The table lists 9 films that contain hafnium. For each, the mean nearest-neighbour distance, work function and density of states near the Fermi level come from PBEsol calculations run in VASP.

\begin{tabular}{lrrrrr}
\hline
crystal & crystal structure & film & mean nearest-neighbour distance (Å) & work function (eV) & DOS within 0.2 eV of the Fermi level (states/eV per atom) \\
\hline
Zr2HfCN2(010) & Imm2 & 9.1 Å & 2.19 & 2.55 & 0.219 \\
HfTaC2(11-20) & R-3m & 8.0 Å & 2.16 & 3.76 & 0.277 \\
HfTi4N5(010) & Immm & 6.4 Å & 2.07 & 2.78 & 0.400 \\
Zr2Hf3TiN6(100) & C2/m & 9.5 Å & 2.14 & 3.16 & 0.431 \\
Hf2Nb3W3Si6Ge4(100) & – & 12 Å, Hf at the surface & 2.65 & 3.27 & 0.554 \\
HfMoSi(010) & Pnma & 5.2 Å & 2.57 & 4.09 & 0.933 \\
Hf3AlN(110) & Cmcm & 6.3 Å & 2.26 & 3.58 & 0.988 \\
Hf2VRh(110) & P4/mmm & 6.8 Å & 2.72 & 4.33 & 1.560 \\
Zr3Hf(0001) & P6\_3/mmc & 7.6 Å & 3.05 & 4.36 & 1.594 \\
\hline
\end{tabular}

The work function ranges from 2.55 eV for Zr2HfCN2(010) to 4.36 eV for Zr3Hf(0001). Crystals with a larger work function mostly have a higher density of states near the Fermi level as well, though not without exceptions. Not every pair follows the tendency. HfTaC2(11-20) has a larger work function than Zr2Hf3TiN6(100) (3.76 eV against 3.16 eV), yet its density of states near the Fermi level of 0.277 states/eV per atom is lower than the 0.431 states/eV per atom of Zr2Hf3TiN6(100).